Table of crystals that contain zirconium with their Young's modulus, Poisson's ratio and minimum optical phonon frequency

For 12 crystals that contain zirconium, the table gives the Young's modulus, Poisson's ratio and minimum optical phonon frequency that PET-MAD-S 1.6 calculations in UPET 0.3.1 yield.

| crystal | Young's modulus (GPa) | Poisson's ratio | min. optical phonon at Γ (cm⁻¹) |
|---|---|---|---|
| ZrPtGe2 (Pmn2_1) | 91 | 0.3638 | 48 |
| Zr4GeBi7 (Pm) | 103 | 0.2736 | 45 |
| MgZrInIr (F-43m) | 133 | 0.3262 | 122 |
| ZrAlAu (Imma) | 178 | 0.2601 | 50 |
| ZrIr3Si3Ge (Pm) | 190 | 0.2996 | 45 |
| Zr2SiN4 (I-42d) | 219 | 0.2987 | 134 |
| Zr2RuN (P6_3/mmc) | 224 | 0.3060 | 53 |
| ZrHfNbN3 (I4mm) | 295 | 0.2810 | 95 |
| Zr3Hf3CN5 (P2/m) | 346 | 0.2276 | 105 |
| Zr3CN2 (I4/mmm) | 364 | 0.2148 | 152 |
| ZrHfN2 (P6_3/mmc) | 382 | 0.2062 | 86 |
| ZrTi2MoC4 (P2/m) | 397 | 0.2388 | 50 |

The Poisson's ratio ranges from 0.2062 for ZrHfN2 to 0.3638 for ZrPtGe2. When we move to crystals whose Poisson's ratio is higher, the Young's modulus mostly becomes lower. The tendency does not hold for Zr2RuN and Zr4GeBi7. Although Zr2RuN has a higher Poisson's ratio (0.3060 against 0.2736), its Young's modulus is higher than that of Zr4GeBi7 (224 GPa against 103 GPa).